## Crystals of three elements compared by degree of spin polarisation near the Fermi level, density of states near the Fermi level and maximum atomic spin moment

Calculated values of degree of spin polarisation near the Fermi level, density of states near the Fermi level and maximum atomic spin moment for 9 crystals of three elements are collected in the table. The calculations used LDA in SIESTA 5.4.2. The crystal structures were relaxed beforehand with another method, PBE. Unlike the other columns, the mean atomic mass comes from the formula, not from the calculations.

```
crystal,degree of spin polarisation (%),DOS within 0.2 eV of the Fermi level (states/eV per atom),mean atomic mass (u),max. spin moment of an atom (μB)
MgFeO3 (R-3),100,0.6,25.6,1.73
CoCu2Ag (C2/m),64,1.0,73.5,1.52
FePt3B2 (Fmm2),47,0.8,110.5,2.54
FeNi3B2 (Fmm2),28,0.8,42.3,1.75
Fe2Co2Ni3 (I4mm),54,1.1,57.9,2.52
SrRuS3 (cubic perovskite),1,1.1,57.0,1.23
Mn3Co3Pt2 (P4mm),29,1.2,91.5,3.47
MgRuO3 (R-3),10,0.9,34.7,0.25
Cr2MoSn6 (C222),27,0.8,101.4,2.83
```

Of the crystals in the table, Mn3Co3Pt2 has the largest maximum atomic spin moment, 3.47 μB, and MgRuO3 the smallest maximum atomic spin moment, 0.25 μB. On the whole, the crystals with a larger maximum atomic spin moment are also those with a higher mean atomic mass, with some exceptions. MgFeO3 runs against this: its maximum atomic spin moment is larger than that of SrRuS3 (1.73 μB against 1.23 μB), yet its mean atomic mass, 25.6 u, is lower than the 57.0 u of SrRuS3. Likewise, FeNi3B2 has a larger maximum atomic spin moment than CoCu2Ag (1.75 μB vs. 1.52 μB), and still the mean atomic mass of FeNi3B2, 42.3 u, is lower than that of CoCu2Ag, 73.5 u. FePt3B2 and Fe2Co2Ni3 have nearly the same maximum atomic spin moment, 2.54 μB and 2.52 μB, yet clearly different values of mean atomic mass: 110.5 u and 57.9 u.